**Table of maximum atomic spin moment and degree of spin polarisation near the Fermi level for crystals that contain nitrogen**

This table gives calculated values of the maximum atomic spin moment and degree of spin polarisation near the Fermi level for 6 crystals that contain nitrogen. The calculations were carried out with AM05 in SIESTA. All structures had first been relaxed using PBEsol, and these calculations start from the relaxed geometries. The mean atomic mass is not a result of the calculations. It follows directly from the chemical formula.

```
crystal   structure  max. spin moment of an atom (μB)  mean atomic mass (u)  degree of spin polarisation (%)
ZrNbVN3        Imm2                              0.66                    46                            17.90
HfCr2CN2     I4/mmm                              2.28                    54                            60.07
HfTaCrN3       Imm2                              2.05                    76                             1.62
ZrHfCrN3       P3m1                              1.85                    61                             4.50
MnN        wurtzite                              1.18                    34                            41.07
MnN       rock salt                              2.52                    34                            15.40
```

Knowing the degree of spin polarisation near the Fermi level of a crystal in this table does not allow a reliable guess at its maximum atomic spin moment. The maximum atomic spin moment ranges from 0.66 μB for ZrNbVN3 to 2.52 μB for MnN (rock salt). If the table is divided into the 3 crystals that contain chromium and the others, the mean maximum atomic spin moment of the two groups is 2.06 μB and 1.45 μB respectively.